**Calculated values of density of states near the Fermi level, distance to the site's neighbours and change in volume per atom for point defects in crystals that contain silicon**

The density of states near the Fermi level, distance to the site's neighbours and change in volume per atom of 12 point defects in crystals that contain silicon are listed in the table below. All values were calculated with r2SCAN in the unnamed plane-wave code.

| crystal | crystal structure | defect | DOS within 0.4 eV of the Fermi level (states/eV per atom) | mean distance to neighbours (Å) | change in volume (%) |
|---|---|---|---|---|---|
| LaRu3Si2 | P6/mmm | Ba-doped, cell of 54 atoms | 0.411 | 3.4313 | 0.5 |
| ZrTiSi2Ge2 | C2 | Cu-doped, cell of 36 atoms | 0.401 | 2.9290 | 0.3 |
| NiPdSiGe | Pm | Bi-doped, cell of 32 atoms | 0.305 | 2.7703 | 3.1 |
| WSiGe | Cmmm | 8.33% Sn | 0.160 | 2.7351 | 1.4 |
| TiPt3Si4 | Pm | Ga-doped, cell of 32 atoms | 0.429 | 2.6641 | 0.5 |
| NiSi | P2_13 | 25% Sn | 0.396 | 2.5744 | 12.4 |
| CoNi3Si4 | R3 | C-doped, cell of 32 atoms | 0.307 | 2.5121 | −1.2 |
| SrAuSi3 | I4mm | Pd-doped, +0.75% biaxial strain in the (001) plane, cell of 45 atoms | 0.249 | 2.4429 | −0.1 |
| Si2GeSnC2 | P3m1 | 25% Ga | 0.100 | 2.2860 | −0.3 |
| Si5C | I-4m2 | P-doped, cell of 54 atoms | 0.108 | 2.2753 | −0.4 |
| NbSiC2 | P3m1 | P-doped, cell of 32 atoms | 0.263 | 2.2094 | 3.1 |
| Si7Ge | R3 | C-doped, cell of 32 atoms | 0.091 | 1.9892 | −4.3 |

Crystals with a higher density of states near the Fermi level tend to have a larger distance to the site's neighbours as well. Counter to the trend, C-doped CoNi3Si4 shows a distance to the site's neighbours of 2.5121 Å, which is smaller than the 2.7351 Å found for WSiGe with 8.33% Sn, even though C-doped CoNi3Si4 has the higher density of states near the Fermi level (0.307 states/eV per atom against 0.160 states/eV per atom).